The table below lists 8 crystals that contain bismuth with their elastic constant C11 and shear modulus, all calculated with PET-MAD-S 1.6 in UPET 0.3.1.

| crystal | structure | C11 (GPa) | shear modulus (GPa) |
|---|---|---|---|
| BaHfBiAs | R3m | 98.9 | 38 |
| ScInBiN3 | I4mm | 319.1 | 70 |
| SrMg2Bi2 | P-3m1 | 65.2 | 23 |
| Na6BiAs | P-6m2 | 38.1 | 10 |
| Rb2CuBiCl6 | P4/mmm | 61.9 | 12 |
| SrBi3 | Cu3Au type | 51.2 | 9 |
| GaInBiSb | R3m | 70.0 | 21 |
| Cs2CuBiI6 | P4/mmm | 40.4 | 10 |

There is a tendency for the shear modulus to be higher where the elastic constant C11 is higher. An exception to this is SrBi3 compared with Na6BiAs. Its elastic constant C11 is higher (51.2 GPa against 38.1 GPa), and still its shear modulus (9 GPa) is lower than that of Na6BiAs (10 GPa). Of all entries, ScInBiN3 has the highest shear modulus (70 GPa), while the shear modulus of SrBi3 is lowest (9 GPa).